Density and volume per atom across crystals that contain cobalt

Here are 7 crystals that contain cobalt. We calculated their density and volume per atom with CHGNet 0.3.0, using the chgnet package. The mean atomic mass is here for reference. It's fixed by the formula, not computed.

| crystal | structure | density (g/cm³) | volume per atom (Å³) | mean atomic mass (u) |
|---|---|---|---|---|
| Al3CoCu | I4mm | 5.110 | 13.2 | 41 |
| NbFeCoSi | F-43m | 7.792 | 12.6 | 59 |
| MnCo | WC type | 8.933 | 10.6 | 57 |
| TiCo | WC type | 6.391 | 13.9 | 53 |
| HfCo2 | cubic Laves | 12.159 | 13.5 | 99 |
| ZnCo3Ni3Pd | P4mm | 9.175 | 11.9 | 66 |
| Fe7Co4Ni3 | P4/mmm | 8.343 | 11.4 | 57 |

Put the density next to the mean atomic mass. Mostly, when one goes up, so does the other. Here's an exception. The density of MnCo, 8.933 g/cm³, is higher than the 7.792 g/cm³ of NbFeCoSi. Even so, the mean atomic mass of MnCo is lower: 57 u, where NbFeCoSi has 59 u. Here is the reason NbFeCoSi loses to MnCo in density. Its atoms spread out more, 12.6 Å³ versus 10.6 Å³ per atom. The atoms are heavier, yes. But the volume term wins. For the density, the two ends are HfCo2 at 12.159 g/cm³ and Al3CoCu at 5.110 g/cm³.